### Values of band gaps in crystals of space group P2_1/c

Here are 9 crystals of space group P2_1/c with their band gaps. The values were calculated with RPBE, using VASP 6.6.1. Before these calculations, the structures were relaxed with PBEsol, which is a different method from the one used for the values here. The mean atomic mass column did not need any calculation, since it comes straight from the chemical formula.

<table>
<tr><th>crystal</th><th>band gap (eV)</th><th>mean atomic mass (u)</th></tr>
<tr><td>Ca2SnO4</td><td>2.7</td><td>38</td></tr>
<tr><td>Ca2GeO4</td><td>4.3</td><td>31</td></tr>
<tr><td>PdSeS</td><td>0.0</td><td>72</td></tr>
<tr><td>PtI2</td><td>1.0</td><td>150</td></tr>
<tr><td>MgInPO5</td><td>3.1</td><td>31</td></tr>
<tr><td>YTaO4</td><td>2.9</td><td>56</td></tr>
<tr><td>Ca2SiO4</td><td>5.2</td><td>25</td></tr>
<tr><td>MgAlPO5</td><td>5.4</td><td>20</td></tr>
<tr><td>HfO2</td><td>4.1</td><td>70</td></tr>
</table>

MgAlPO5 has the largest band gap in the table, at 5.4 eV. The smallest band gap belongs to PdSeS, at 0.0 eV. On the whole, the mean atomic mass goes down as the band gap goes up: where the band gap is larger, the mean atomic mass is mostly lower. An example that does not fit is HfO2, whose band gap of 4.1 eV is larger than the 2.7 eV of Ca2SnO4, while its mean atomic mass, at 70 u, is higher than the 38 u of Ca2SnO4. Look at Ca2SiO4 5.2 eV, Ca2GeO4 4.3 eV, Ca2SnO4 2.7 eV, where just one element goes down the periodic table within its group. The band gap decreases throughout.